Using GPAW with LDA, we computed the densities of states near the Fermi level of 13 crystals of four elements, and the table reports the results. Relaxation of the crystal structures had been carried out earlier, with r2SCAN. The mean atomic mass is given for reference and follows from the formula, not from the calculations.

| crystal | DOS within 0.2 eV of the Fermi level (states/eV per atom) | mean atomic mass (u) |
|---|---|---|
| K2PbClF6 (Fm-3m) | 0.83 | 43.48 |
| ZrMoCN (P3m1) | 0.76 | 53.30 |
| Mg2Co3Pd3C2 (P-4m2) | 0.59 | 56.87 |
| TiTaVN3 (Imm2) | 0.57 | 53.63 |
| Co3PtSi2Sn2 (Pm) | 0.57 | 83.18 |
| SrPd2BiP (I4mm) | 0.45 | 108.08 |
| Ba2CoMoO6 (Fm-3m) | 0.44 | 52.55 |
| ScAl2InAs4 (I4/mmm) | 0.41 | 64.18 |
| TiTaNb2N4 (P3m1) | 0.36 | 58.83 |
| K2TaBiO6 (Amm2) | 0.26 | 56.41 |
| ZrTiWSi6 (P2) | 0.26 | 54.60 |
| Ga2CdSnO6 (P-6m2) | 0.10 | 46.66 |
| GaIn2BiP2 (P3m1) | 0.05 | 95.05 |

For these crystals, knowing the mean atomic mass says little about the density of states near the Fermi level. Among these crystals, K2PbClF6 has the highest density of states near the Fermi level, 0.83 states/eV per atom, and GaIn2BiP2 the lowest, 0.05 states/eV per atom. For ZrMoCN and Ba2CoMoO6, the mean atomic mass is nearly the same, 53.30 u and 52.55 u, whereas the density of states near the Fermi level differs clearly, 0.76 states/eV per atom compared with 0.44 states/eV per atom.